Computed ionisation energy, electron affinity and minimum direct gap for films with (001) faces

For 15 films with (001) faces, the ionisation energy, electron affinity and minimum direct gap were calculated with LAK using VASP, and the results are given in the table. The calculations were carried out on structures that had already been relaxed with PBE.

```
crystal        crystal structure                     film  ionisation energy (eV)  electron affinity (eV)  minimum direct gap (eV)
SiO2(001)               P4_12_12                    8.9 Å                    8.47                   4.479                      4.0
ZnWO4(001)                  P2/c                   10.0 Å                    8.15                   4.499                      3.9
TiO2(001)                   C2/m                   19.0 Å                    7.31                   4.298                      3.2
LiAlO2(001)             P4_12_12                    9.4 Å                    6.67                   2.305                      4.4
Ag2CO3(001)               P2_1/m                   10.0 Å                    6.38                   4.890                      1.6
ZnSn2O5(001)                Cmcm                    5.2 Å                    6.37                   6.012                      0.4
KBr(001)               rock salt                   10.1 Å                    6.25                   1.399                      4.9
KSeClO3(001)                   –   7 Å, Se at the surface                    6.03                   4.430                      1.6
TlCl(001)              rock salt                   16.3 Å                    5.83                   2.774                      3.1
Bi2Se3(001)                 Pnma                   22.9 Å                    5.66                   4.226                      1.4
Sc3Al2N5(001)                  –  11 Å, Al at the surface                    5.53                   4.671                      0.9
NaBiO2(001)                 C2/c                    9.6 Å                    4.72                   2.363                      2.4
Ge(001)                  diamond         17.3 Å, H-capped                    4.70                   3.634                      1.1
ScN(001)               rock salt                    6.8 Å                    3.78                   3.014                      0.8
Y2Sc3N5(001)                   –   11 Å, Y at the surface                    2.50                   1.888                      0.6
```

In most cases, the minimum direct gap is larger where the ionisation energy is higher. Counter to the trend, ZnSn2O5(001) shows a minimum direct gap of 0.4 eV, which is smaller than the 2.4 eV found for NaBiO2(001), even though ZnSn2O5(001) has the higher ionisation energy (6.37 eV against 4.72 eV). Values of the minimum direct gap range from 0.4 eV for ZnSn2O5(001) to 4.9 eV for KBr(001).